Calculated values of effective hole mass and band gap for single layers

We calculated the effective hole mass and band gap of 8 single layers with LDA, running GPAW, and the values are set out in the table below. Relaxation of the crystal structures had been carried out earlier, with PBE+D3(BJ).

```
crystal	hole mass (mₑ)	band gap (eV)
ZrHf2TiS8	0.19	0.5
SiS2	1.36	3.1
PtSnSeS3	0.49	1.2
Bi3SbTe3Se3	0.48	0.8
W2MoSe2S4	0.52	1.8
MgI2	0.87	3.8
BiAsTeSe2	0.66	0.9
ScBiSb2Te6	0.88	0.9
```

- The band gap ranged from 0.5 eV for ZrHf2TiS8 to 3.8 eV for MgI2.
- Where the band gap was larger, the effective hole mass was mostly larger too.
- One exception was W2MoSe2S4: its band gap was larger than that of ScBiSb2Te6 (1.8 eV against 0.9 eV), yet its effective hole mass, 0.52 mₑ, was smaller than the 0.88 mₑ of ScBiSb2Te6.
- The 3 crystals that contain tellurium had a mean band gap of 0.9 eV, the others one of 2.1 eV.